# Calculated mean nearest-neighbour distance and Young's modulus for crystals with the rock-salt structure

Below are mean nearest-neighbour distance and Young's modulus for 12 crystals with the rock-salt structure. All values come from PBEsol calculations run in the unnamed code.

| crystal | mean nearest-neighbour distance (Å) | Young's modulus (GPa) |
|---|---|---|
| YBi | 3.12 | 82.59 |
| GdSb | 3.09 | 88.79 |
| ThS | 2.83 | 107.88 |
| ScSe | 2.70 | 112.84 |
| LaP | 2.99 | 115.91 |
| GdAs | 2.90 | 125.93 |
| CdO | 2.35 | 131.47 |
| SnN | 2.42 | 139.11 |
| TiAs | 2.56 | 173.26 |
| LaN | 2.63 | 174.53 |
| TiP | 2.46 | 222.10 |
| AlN | 2.02 | 530.90 |

At 3.12 Å, the mean nearest-neighbour distance of YBi is the largest in the table. At 2.02 Å, that of AlN is the smallest. Young's modulus and mean nearest-neighbour distance mostly change in opposite directions, with higher Young's moduli going along with smaller mean nearest-neighbour distances. The trend does not always hold. LaN has a higher Young's modulus than CdO (174.53 GPa against 131.47 GPa), yet its mean nearest-neighbour distance is larger: 2.63 Å compared with 2.35 Å.